# Distance to the site's neighbours and maximum gap near the Fermi level of point defects in crystals that contain nitrogen

Here we collect 14 point defects in crystals that contain nitrogen together with their distance to the site's neighbours and maximum gap near the Fermi level. Every value was calculated with PBEsol, using the unnamed code.

| crystal | crystal structure | defect | mean distance to neighbours (Å) | max. gap near the Fermi level (eV) |
|---|---|---|---|---|
| B6PN5 | P31m | 25% C | 1.61 | 3.33 |
| Al2GaB2N5 | R3m | Si-doped, cell of 40 atoms | 1.75 | 2.66 |
| TiSiN2O | Cc | Ge-doped, cell of 30 atoms | 1.81 | 2.53 |
| LiGe2N3 | Cmc2_1 | In-doped, cell of 36 atoms | 2.09 | 2.48 |
| Si3GeSn2N8 | Pm | Hf-doped, cell of 28 atoms | 2.00 | 2.06 |
| Y2C3N6 | C2/m | 8.33% As | 1.79 | 1.94 |
| Ta3NbN4O4 | Cm | Ti-doped, cell of 48 atoms | 2.02 | 1.91 |
| Al5In3N8 | Pm | Zn-doped, cell of 32 atoms | 2.02 | 1.71 |
| ScGaInN3 | P3m1 | 8.33% O | 2.26 | 1.51 |
| ScInN2 | C2/m | S-doped, cell of 32 atoms | 2.49 | 1.40 |
| Mg2InSbN4 | Pmn2_1 | As-doped, cell of 32 atoms | 1.83 | 1.23 |
| GaN | zinc blende | Cl-doped, cell of 32 atoms | 2.46 | 1.22 |
| Sc3AlInN5 | Cm | O-doped, cell of 30 atoms | 2.27 | 0.97 |
| MgSiN2 | Pna2_1 | 12.5% Sb | 2.40 | 0.95 |

The maximum gap near the Fermi level ranges from 0.95 eV for MgSiN2 with 12.5% Sb up to 3.33 eV for B6PN5 with 25% C. Crystals with a larger maximum gap near the Fermi level mostly have a smaller distance to the site's neighbours. One exception: In-doped LiGe2N3 has a larger maximum gap near the Fermi level than As-doped Mg2InSbN4 (2.48 eV against 1.23 eV), while its distance to the site's neighbours is larger (2.09 Å against 1.83 Å).